Volume per atom, formation energy and density of states near the Fermi level of crystals that contain cobalt

Listed below are 10 crystals that contain cobalt with their volume per atom, formation energy and density of states near the Fermi level, all calculated in VASP with PBEsol.

```
crystal,structure,volume per atom (Å³),formation energy (eV/atom),DOS within 0.2 eV of the Fermi level (states/eV per atom)
CoPdSi2,P4/mmm,12.1,-0.413,0.642
Ba2CoHgO4,P4/mmm,17.5,-1.714,0.358
Al2CoPt,Pmc2_1,13.5,-0.628,0.577
TiAlCoCu,Pmmm,12.7,-0.343,0.780
Co2NiPtB4,Pm,8.4,-0.267,0.520
HfCo2NiSi4,Pm,12.8,-0.512,0.540
CoRuWMo,Pmmm,13.6,0.031,0.830
Co4SiGe3,Cm,12.5,-0.369,0.524
NbCoMo,Ima2,14.3,-0.101,1.092
Nb3Co,Pm-3n,15.7,-0.063,0.865
```

At 1.092 states/eV per atom, the density of states near the Fermi level of NbCoMo is the highest in the table. That of Ba2CoHgO4, at 0.358 states/eV per atom, is the lowest. Where the formation energy is higher, the density of states near the Fermi level is usually higher as well. Co2NiPtB4 runs against this: its formation energy is higher than that of CoPdSi2 (-0.267 eV/atom against -0.413 eV/atom), yet its density of states near the Fermi level is lower (0.520 states/eV per atom against 0.642 states/eV per atom).